This table contains 12 crystals of four elements. Their elastic constant C13, transverse speed of sound, elastic constant C44 and Poisson's ratio were computed with MACE-MPA-0 in MACE.

```
crystal             C13 (GPa)  transverse speed of sound (km/s)  C44 (GPa)  Poisson's ratio
SrCaHf2O6 (P4/mmm)         80                              3.60      66.04           0.2740
CdPbTeSe (R3m)             26                              1.42      15.52           0.3256
LiInTeSe (P3m1)            12                              1.53       8.99           0.3235
HfWMoC2 (R3m)             190                              2.80      80.20           0.3340
LiAlPb2O6 (P-31m)          64                              2.83      50.61           0.3006
Ba2ScTaO6 (P4/mmm)         81                              3.65      87.29           0.2438
LiGaSeS (P3m1)             17                              2.44      17.93           0.2983
Zn2AlPN4 (I-4)            130                              4.21     134.95           0.2733
Ca2LaIrO6 (R-3)            79                              2.81      44.19           0.3269
AlAgPbTe4 (I-4)            18                              1.08       9.08           0.3528
YInCu2O4 (P-3m1)           88                              2.52      18.80           0.3629
LaTiAl2O6 (P-3m1)         145                              3.41     117.43           0.3378
```

A higher elastic constant C44 is in general accompanied by a higher transverse speed of sound. An exception is formed by HfWMoC2 and LiAlPb2O6: HfWMoC2 has the higher elastic constant C44 (80.20 GPa against 50.61 GPa), yet its transverse speed of sound is lower (2.80 km/s against 2.83 km/s). Crystals that contain tellurium, 3 in number, average 1.34 km/s in transverse speed of sound, while the remaining crystals average 3.14 km/s.